All values in the table were calculated with WC in Quantum ESPRESSO and give the effective electron mass and minimum direct gap of 9 crystals that contain aluminium. The calculations use structures previously relaxed with PBEsol.

```
crystal    structure  electron mass (mₑ)  minimum direct gap (eV)
Al5GaN6         P3m1                0.29                     3.36
Y3AlO6            R3                0.53                     4.66
Al5Sb3As2      I-4m2                0.12                     0.70
InAlSb2          R3m                0.03                     0.34
AlGa2InO6         R3                0.25                     2.82
LaYAl2O6         R32                1.28                     4.60
Sc5Al2N7        C2/m                0.28                     1.23
AlInAs2          R3m                0.04                     0.44
LuYAl2O6      P4/mmm                0.45                     3.58
```

In general, the minimum direct gap is larger for crystals whose effective electron mass is larger. Against this tendency, LaYAl2O6 has a larger effective electron mass than Y3AlO6 (1.28 mₑ and 0.53 mₑ) and still a smaller minimum direct gap (4.60 eV and 4.66 eV). The minimum direct gap ranges from 0.34 eV for InAlSb2 to 4.66 eV for Y3AlO6.